# Computed density and mean nearest-neighbour distance of crystals that contain indium

This table holds calculated values, not measured ones: the density and mean nearest-neighbour distance of 9 crystals that contain indium, obtained with PBE in VASP. The mean atomic mass is not a result of the calculations. It follows from the formula.

| crystal | density (g/cm³) | mean nearest-neighbour distance (Å) | mean atomic mass (u) |
|---|---|---|---|
| Al2InBN4 (Pm) | 4.60 | 1.773 | 29 |
| Al2In3Sb3P2 (Imm2) | 4.62 | 2.633 | 83 |
| GaIn4As3P2 (R3m) | 4.99 | 2.561 | 82 |
| GaIn3Sb2As2 (R3m) | 5.33 | 2.690 | 101 |
| InCu3O2 (Pmma) | 5.75 | 1.959 | 56 |
| AlGa4In3O12 (R3) | 6.33 | 1.980 | 42 |
| InBBiP (Pmm2) | 6.49 | 2.251 | 91 |
| GaIn10Ge (C2) | 6.80 | 3.254 | 108 |
| InPd2Sb (Pmma) | 8.96 | 2.758 | 112 |

Crystals with a higher mean atomic mass mostly have a higher density as well. The tendency does not hold for Al2In3Sb3P2 and AlGa4In3O12. The mean atomic mass of Al2In3Sb3P2 is 83 u and that of AlGa4In3O12 is 42 u, but the density of Al2In3Sb3P2, 4.62 g/cm³, is lower than the 6.33 g/cm³ of AlGa4In3O12. The volume per atom explains why Al2In3Sb3P2 is less dense than AlGa4In3O12 despite its heavier atoms. It is 29.678 Å³ for Al2In3Sb3P2 but only 11.050 Å³ for AlGa4In3O12. Of all the crystals here, InPd2Sb has the highest density (8.96 g/cm³), while Al2InBN4 has the lowest (4.60 g/cm³).